Shear modulus, density, maximum zone-centre phonon frequency without LO shift and elastic constant C11 for a set of crystals that contain cobalt

For 15 crystals that contain cobalt, the shear modulus, density, maximum zone-centre phonon frequency without LO shift and elastic constant C11 were calculated with MACE-MPA-0 in MACE and collected in the table below.

| crystal | structure | shear modulus (GPa) | density (g/cm³) | max. phonon at Γ, no LO shift (cm⁻¹) | C11 (GPa) |
|---|---|---|---|---|---|
| CoNiRuSi6 | I4mm | 38.64 | 5.170 | 360 | 225.0 |
| KGdCo2O6 | P4/mmm | 64.80 | 6.135 | 496 | 200.8 |
| VCo6Si6 | P6/mmm | 98.88 | 6.310 | 454 | 322.3 |
| ZrCo2H4 | I4_1/a | 65.34 | 6.674 | 1429 | 254.0 |
| FeCo3Si4 | R3 | 135.71 | 6.705 | 411 | 418.8 |
| ZrCoAs | half-Heusler | 86.37 | 7.504 | 244 | 309.0 |
| Mn2CoNi | P4/mmm | 82.81 | 7.698 | 264 | 215.6 |
| TiCo6SiGe5 | P6mm | 91.23 | 7.825 | 353 | 303.6 |
| TiCo2Ni | P4/mmm | 114.75 | 7.923 | 289 | 324.6 |
| Mn2AlInCo4 | R-3m | 81.30 | 8.015 | 346 | 300.0 |
| Mn2Co3Pd3 | P-4m2 | 65.88 | 9.331 | 219 | 199.5 |
| CoNi2Pd | R3m | 91.45 | 9.580 | 261 | 340.9 |
| CoCuMo6 | Pm-3 | 90.84 | 9.709 | 222 | 438.9 |
| Co2Rh | CdI2 type | 119.19 | 9.877 | 247 | 412.4 |
| TaCo2Ir | P4/mmm | 146.03 | 15.402 | 212 | 462.6 |

The maximum zone-centre phonon frequency without LO shift was highest for ZrCo2H4 and lowest for TaCo2Ir, with values of 1429 cm⁻¹ and 212 cm⁻¹. In most pairs of crystals, the one with the higher maximum zone-centre phonon frequency without LO shift had the lower density. Mn2AlInCo4 and ZrCoAs did not fit this. The maximum zone-centre phonon frequency without LO shift of Mn2AlInCo4 was higher (346 cm⁻¹ against 244 cm⁻¹), but its density, 8.015 g/cm³, was higher than the 7.504 g/cm³ of ZrCoAs.